Calculated formation energy, longitudinal speed of sound and transverse speed of sound for crystals that contain indium

The table lists formation energy, longitudinal speed of sound and transverse speed of sound for 12 crystals that contain indium. All values were calculated at the PET-OMAD-S level with UPET 0.3.1.

| crystal | formation energy (eV/atom) | longitudinal speed of sound (km/s) | transverse speed of sound (km/s) |
|---|---|---|---|
| InAu2Sn (P-3m1) | -0.2178 | 3.13 | 1.4 |
| Li2In4Bi2SeS3 (C2) | -0.5138 | 3.05 | 1.5 |
| GaInAg2Te4 (Fmm2) | -0.1993 | 3.39 | 1.7 |
| AlIn2As3 (P-3m1) | -0.1055 | 4.11 | 2.1 |
| AlInSe3 (R-3) | -0.6269 | 4.36 | 2.2 |
| In3Ru2Pb (Fmmm) | 0.0660 | 4.19 | 2.3 |
| GaInAs2 (R3m) | -0.2281 | 4.20 | 2.3 |
| AlGa2InSbAs3 (Pmm2) | -0.2419 | 4.30 | 2.4 |
| Ga3InN4 (P-43m) | -0.4166 | 6.57 | 3.6 |
| YSc2In3N6 (I4mm) | -0.8861 | 6.89 | 4.0 |
| ScInN2 (C2/m) | -0.9211 | 7.07 | 4.1 |
| YScInN3 (P-3m1) | -1.2398 | 7.09 | 4.1 |

The 4 crystals that contain nitrogen have a mean transverse speed of sound of 3.9 km/s. For the others, the mean is 2.0 km/s. In most cases, the higher the transverse speed of sound, the higher the longitudinal speed of sound. The tendency does not hold for In3Ru2Pb compared with AlInSe3. Although In3Ru2Pb has the higher transverse speed of sound (2.3 km/s, against 2.2 km/s for AlInSe3), its longitudinal speed of sound of 4.19 km/s is lower than the 4.36 km/s of AlInSe3.